Sheets that contain vanadium: density of states near the Fermi level and net spin moment per atom

We calculated the density of states near the Fermi level and net spin moment per atom of 12 sheets that contain vanadium. The method was LDA. The calculations ran in SIESTA 5.4.2. These calculations start from structures relaxed with PBE+D3(BJ).

\begin{tabular}{lrrr}
\hline
crystal & form & DOS within 0.2 eV of the Fermi level (states/eV per atom) & net moment per atom (μB) \\
\hline
HfVTe4 & 2 layers & 0.569 & 0.219 \\
HfVSe4 & 2 layers & 0.509 & 0.183 \\
VSnS4 & 3 layers & 0.438 & 0.106 \\
HfVS4 & 2 layers & 0.528 & 0.164 \\
VSe2 & 2 layers & 0.788 & 0.000 \\
VMn2SbTe5 & 2 layers & 0.701 & 1.270 \\
VSnSe4 & 2 layers & 0.493 & 0.115 \\
NbVS4 & 2 layers & 0.864 & 0.120 \\
VPt3Se8 & 2 layers & 0.344 & 0.124 \\
Hf2VSe2S4 & 2 layers & 0.489 & 0.121 \\
VSnSe2S2 & 2 layers & 0.483 & 0.107 \\
VPBr & 3 layers & 0.972 & 0.082 \\
\hline
\end{tabular}

There is no clear link between the density of states near the Fermi level and the net spin moment per atom in this set. VMn2SbTe5 has the largest net spin moment per atom, with 1.270 μB. VSe2 has the smallest, with 0.000 μB.